# Lattice parameter a and density of crystals of the CsCl type

PET-OMAD-S calculations performed in UPET provide the lattice parameter a and density of the 8 crystals of the CsCl type collected here. Of the quantities in the table, the mean atomic mass alone is fixed by the formula and is not a calculated result.

| crystal | a (Å) | mean atomic mass (u) | density (g/cm³) |
|---|---|---|---|
| KNa | 4.7148 | 31.04 | 0.98 |
| KCl | 3.7374 | 37.27 | 2.37 |
| KBr | 3.9340 | 59.50 | 3.25 |
| KI | 4.2264 | 83.00 | 3.65 |
| InCu | 3.2176 | 89.18 | 8.89 |
| NaHg | 3.6538 | 111.79 | 7.61 |
| InSb | 3.7282 | 118.29 | 7.58 |
| InIr | 3.2126 | 153.52 | 15.38 |

Among these crystals, KNa has the largest lattice parameter a (4.7148 Å) and InIr the smallest lattice parameter a (3.2126 Å). Density and lattice parameter a are negatively correlated in this set: crystals whose density is higher mostly have a smaller lattice parameter a. Compared with KCl, KI combines a higher density (3.65 g/cm³ versus 2.37 g/cm³) with a larger lattice parameter a (4.2264 Å versus 3.7374 Å), contrary to the tendency stated above. Averaged over the 4 crystals that contain potassium, the lattice parameter a is 4.1532 Å. For the remaining crystals the mean is 3.4531 Å. Replacing one element successively by those below it in its group raises the lattice parameter a at each step (KCl 3.7374 Å, KBr 3.9340 Å, KI 4.2264 Å).